### Change in volume per atom, substitution energy and distance to the site's neighbours of gallium-doped crystals

The change in volume per atom, substitution energy and distance to the site's neighbours shown here for 9 gallium-doped crystals are calculated values. UPET 0.3.1 was used, with PET-OMat-S+D3(BJ) as the method.

```
crystal    crystal structure                      defect  change in volume (%)  substitution energy (eV)  mean distance to neighbours (Å)
Si3N4                   P31c  Ga-doped, cell of 28 atoms                   2.5                     3.166                             1.88
W4Te3Se5                P3m1  Ga-doped, cell of 36 atoms                   0.7                     2.504                             2.69
InAlN2                  P3m1  Ga-doped, cell of 36 atoms                   0.5                     1.672                             2.02
SiPbC2                  P3m1  Ga-doped, cell of 36 atoms                   0.9                     0.876                             2.13
ZnCd2S3                 P3m1  Ga-doped, cell of 24 atoms                   0.9                     0.820                             2.40
Si3Ge3N8                 P-6  Ga-doped, cell of 28 atoms                   0.8                     0.653                             1.89
ZnCN2                  I-42d  Ga-doped, cell of 48 atoms                  −0.1                    −0.015                             1.93
Zn2GeSnO6                 R3  Ga-doped, cell of 40 atoms                  −0.7                    −0.246                             1.94
Si4SnC5                  R3m  Ga-doped, cell of 40 atoms                  −1.5                    −1.071                             1.99
```

A tendency can be seen for the substitution energy to be higher in crystals whose change in volume per atom is larger. Ga-doped ZnCd2S3 and Ga-doped W4Te3Se5 go against this. Although the change in volume per atom of Ga-doped ZnCd2S3 (0.9 %) is larger than that of Ga-doped W4Te3Se5 (0.7 %), a lower substitution energy is obtained for Ga-doped ZnCd2S3: 0.820 eV against 2.504 eV.

The tendency is also broken by Ga-doped Si3Ge3N8 and Ga-doped InAlN2. With 0.8 %, the change in volume per atom of Ga-doped Si3Ge3N8 is larger than the 0.5 % of Ga-doped InAlN2, whereas its substitution energy of 0.653 eV is lower than the 1.672 eV of Ga-doped InAlN2. Among the listed crystals, 3 contain carbon. Their mean change in volume per atom is −0.2 %, against 0.8 % for the others. Of all crystals in the table, Ga-doped Si4SnC5 has the smallest change in volume per atom (−1.5 %) and Ga-doped Si3N4 the largest (2.5 %). Only neutral defects are considered, and atoms are taken to be exchanged with the pure elements in the energies given.